## Lattice parameter c, mean nearest-neighbour distance and lattice parameter b for a set of crystals of space group P2/c

Calculations with CHGNet 0.3.0 in the chgnet package have given us the lattice parameter c, mean nearest-neighbour distance and lattice parameter b of 8 crystals of space group P2/c, which are set out in the table below.

```json
[
  {"crystal": "TaInO4", "c (Å)": 5.230, "mean nearest-neighbour distance (Å)": 1.98, "b (Å)": 5.875},
  {"crystal": "ScNbO4", "c (Å)": 5.163, "mean nearest-neighbour distance (Å)": 1.97, "b (Å)": 5.800},
  {"crystal": "ZrTiO4", "c (Å)": 5.822, "mean nearest-neighbour distance (Å)": 1.97, "b (Å)": 5.568},
  {"crystal": "NbMnO4", "c (Å)": 5.047, "mean nearest-neighbour distance (Å)": 1.95, "b (Å)": 5.782},
  {"crystal": "ZrGeO4", "c (Å)": 5.651, "mean nearest-neighbour distance (Å)": 1.94, "b (Å)": 5.530},
  {"crystal": "ZnWO4", "c (Å)": 5.052, "mean nearest-neighbour distance (Å)": 1.92, "b (Å)": 5.797},
  {"crystal": "NiWO4", "c (Å)": 5.033, "mean nearest-neighbour distance (Å)": 1.92, "b (Å)": 5.710},
  {"crystal": "ZnSeO4", "c (Å)": 4.844, "mean nearest-neighbour distance (Å)": 1.81, "b (Å)": 5.681}
]
```

There is a general tendency for the lattice parameter c to be larger where the mean nearest-neighbour distance is larger, even if not every crystal follows it. This tendency does not hold everywhere. ScNbO4 has a larger mean nearest-neighbour distance than ZrGeO4 (1.97 Å against 1.94 Å), yet its lattice parameter c of 5.163 Å is smaller than the 5.651 Å of ZrGeO4. The largest mean nearest-neighbour distance in the table belongs to TaInO4 (1.98 Å), and the smallest to ZnSeO4 (1.81 Å).